**Computed change in volume per atom and distance to the site's neighbours of point defects in crystals that contain nitrogen**

We calculated change in volume per atom and distance to the site's neighbours for 11 point defects in crystals that contain nitrogen with PBE in VASP, and the results are collected in the table below.

\begin{tabular}{lrrrr}
\hline
crystal & crystal structure & defect & change in volume (\%) & mean distance to neighbours (Å) \\
\hline
In2PN & P3m1 & Ga-doped, cell of 36 atoms & -1.3 & 2.21 \\
Sc4InN5 & R-3m & 20\% O & -0.4 & 2.30 \\
Zr2HfTi3N6 & P3m1 & 4.17\% O & 0.1 & 2.29 \\
Al3In5N8 & P3m1 & Hg-doped, cell of 48 atoms & 0.2 & 2.27 \\
InN & zinc blende & Sn-doped, cell of 32 atoms & 0.3 & 2.12 \\
TaNb6N7 & P-6m2 & 4.76\% F & 0.8 & 2.34 \\
YSc2N3 & P-3m1 & 16.7\% C & 1.9 & 2.36 \\
MgSiN2 & R3m & O-doped, cell of 28 atoms & 2.1 & 1.89 \\
ScN & I4/mmm & Si-doped, −3\% biaxial strain in the (001) plane, cell of 32 atoms & 2.4 & 2.40 \\
SiGeN2O & Cm & 25\% Ga & 4.6 & 1.89 \\
Si3N4 & I-43d & Se-doped, cell of 28 atoms & 6.2 & 2.25 \\
\hline
\end{tabular}

Close distance to the site's neighbours values do not guarantee close change in volume per atom values. Hg-doped Al3In5N8 and Se-doped Si3N4 sit at 2.27 Å and 2.25 Å for distance to the site's neighbours, but at 0.2 % and 6.2 % for change in volume per atom. There is no obvious pattern connecting distance to the site's neighbours with change in volume per atom in the table. Taking the 3 crystals that contain silicon as one group, their mean distance to the site's neighbours is 2.01 Å, while the rest of the table averages 2.29 Å.